This exercise uses 6 crystals that contain palladium. Their minimum direct gaps come from calculations with rSCAN in VASP. Structure relaxation was done earlier, with r2SCAN. Unlike the other values, the mean atomic mass follows directly from the formula.

| crystal | structure | mean atomic mass (u) | minimum direct gap (eV) |
|---|---|---|---|
| Cs2PdF6 | Fm-3m | 54 | 2.7 |
| Cs2PdI6 | Fm-3m | 126 | 0.2 |
| SrPdTe | I4_1md | 107 | 0.6 |
| Cs2PdCl6 | Fm-3m | 65 | 1.6 |
| Li2PdO2 | Immm | 30 | 2.1 |
| BaPdTe | I4_1md | 124 | 0.5 |

As a rule, the minimum direct gap is smaller in the crystals whose mean atomic mass is higher. The rule is not strict. Cs2PdF6 has a higher mean atomic mass than Li2PdO2 (54 u against 30 u). Yet its minimum direct gap is larger: 2.7 eV against 2.1 eV.